# The band gaps of crystals of space group I-4m2

This table gives calculated values of the band gaps for 12 crystals of space group I-4m2. The calculations were carried out with SCAN in GPAW 26.7.0. The crystal structures were relaxed beforehand with a different method, PBEsol. The mean atomic mass is not a result of the calculations. It follows directly from the chemical formula.

```
crystal    band gap (eV)  mean atomic mass (u)
MgCd2Te3             1.6                   105
Ga2InSb3             0.0                   103
Ge5Sn                0.0                    80
Al2InAs3             1.5                    66
Ge5C                 0.0                    63
Zn2CdS3              2.1                    57
ZrHfGe2O8            4.9                    45
Al3As2P              1.8                    44
Mg2CdS3              3.0                    43
Be2CdS3              3.2                    38
LuNbSi2O8            3.3                    38
Al3AsP2              1.8                    36
```

Crystals with a higher mean atomic mass tend to have a smaller band gap, although the relation is not strict. The comparison of ZrHfGe2O8 with Al3AsP2 runs against this pattern. Although ZrHfGe2O8 has a higher mean atomic mass (45 u versus 36 u), its band gap of 4.9 eV is larger than that of Al3AsP2 (1.8 eV). MgCd2Te3 also departs from the tendency. Its mean atomic mass of 105 u is higher than the 63 u of Ge5C, yet its band gap, 1.6 eV, is larger than that of Ge5C, which is 0.0 eV.